Results for crystals that contain germanium: net spin moments per atom

The table lists the net spin moments per atom of 7 crystals that contain germanium, calculated with optB88-vdW in SIESTA 5.4.2. The crystal structures were relaxed beforehand with a different method, PBE. The mean atomic mass requires no calculation beyond the formula itself.

| crystal | structure | mean atomic mass (u) | net moment per atom (μB) |
|---|---|---|---|
| MnNiGe | Pnma | 62.09 | 0.99 |
| CdNi3Ge4O8 | Pm | 44.19 | 0.37 |
| Ru8SiGe3 | P-6m2 | 87.88 | 0.23 |
| AlCoRuGe | P4mm | 64.90 | 0.08 |
| Ru6GePb | P-6m2 | 110.78 | 0.04 |
| Co8SiGe3 | P-6m2 | 59.79 | 0.00 |
| FeGe | P6/mmm | 64.24 | 0.00 |

In this table, mean atomic mass and net spin moment per atom show no clear relation.